Computed elastic constant C11, Young's modulus and Debye temperature for crystals of space group F-43m

This table gathers 13 crystals of space group F-43m and gives the elastic constant C11, Young's modulus and Debye temperature of each, as SevenNet-l3i5 predicts them in SevenNet.

```
crystal	C11 (GPa)	Young's modulus (GPa)	elastic Debye temperature (K)
CsRbHfCl6	13.52	10.2	110.4
CsRbSnCl6	13.72	11.4	123.9
In5CuSe8	60.10	37.7	174.8
Na2AlIn	34.09	23.0	186.5
GaW4Se8	117.36	81.2	225.8
NbMnInCo	170.19	74.5	234.9
HfTaW4	314.14	182.0	254.2
VFeIrGe	229.08	136.4	292.2
SnSiO4	112.89	58.9	340.6
HfCo4Mo	309.36	200.6	370.9
MgIn4CdO8	181.74	131.9	392.8
TaCo4Mo	324.47	248.0	413.0
Sc4ZnCdO8	193.74	150.0	506.6
```

Between CsRbHfCl6, at 110.4 K, and Sc4ZnCdO8, at 506.6 K, lie the Debye temperatures of all the other crystals. Where the Young's modulus is higher, the Debye temperature tends to be higher too.

With a Young's modulus of 182.0 GPa, HfTaW4 outranks MgIn4CdO8 at 131.9 GPa. Its Debye temperature, however, comes out lower: 254.2 K for HfTaW4 against 392.8 K for MgIn4CdO8. Another exception involves GaW4Se8 and SnSiO4. The Young's modulus of GaW4Se8 is higher, at 81.2 GPa compared with 58.9 GPa, but its Debye temperature is lower: 225.8 K versus 340.6 K. The 3 crystals that contain oxygen have a mean Debye temperature of 413.3 K, while the others average 238.7 K.